**Computed outward shift of the neighbours, defect formation energy and maximum shift of a host atom for point defects in crystals that contain palladium**

For 6 point defects in crystals that contain palladium, the table lists the outward shift of the neighbours, defect formation energy and maximum shift of a host atom as computed with rVV10. I ran all calculations in the unnamed code.

```
crystal    crystal structure                                                       defect  mean outward shift of neighbours (Å)  defect formation energy (eV)  max. shift of a host atom (Å)
PdF5                    C2/c                                 Pd vacancy, cell of 35 atoms                                -0.281                          6.44                           1.34
PdPt5Se12               C2/m                   Pt vacancy (site 2 of 3), cell of 35 atoms                                -0.136                          2.67                           0.58
MnFePd6                Fm-3m                                 Pd vacancy, cell of 31 atoms                                -0.051                          1.50                           0.07
PdPtSe4                 P2/m  Pd-on-Se antisite (next to 2 Pd and 1 Pt), cell of 24 atoms                                -0.039                          0.64                           0.47
PdSeS                 P2_1/c                   Pd vacancy (site 1 of 2), cell of 23 atoms                                 0.042                          1.44                           0.27
PdSe2                   Pa-3                          Se-on-Pd antisite, cell of 24 atoms                                 0.148                          1.11                           0.15
```

In general, the outward shift of the neighbours is smaller where the maximum shift of a host atom is larger, although the trend is not strict. An exception: the Pd vacancy in PdSeS has a larger maximum shift of a host atom than the Pd vacancy in MnFePd6 (0.27 Å against 0.07 Å), yet its outward shift of the neighbours of 0.042 Å is larger than the -0.051 Å of the Pd vacancy in MnFePd6. I find the largest maximum shift of a host atom for the Pd vacancy in PdF5 and the smallest for the Pd vacancy in MnFePd6, at 1.34 Å and 0.07 Å respectively. All defects are neutral, and their energies refer to atoms exchanged with the pure elements.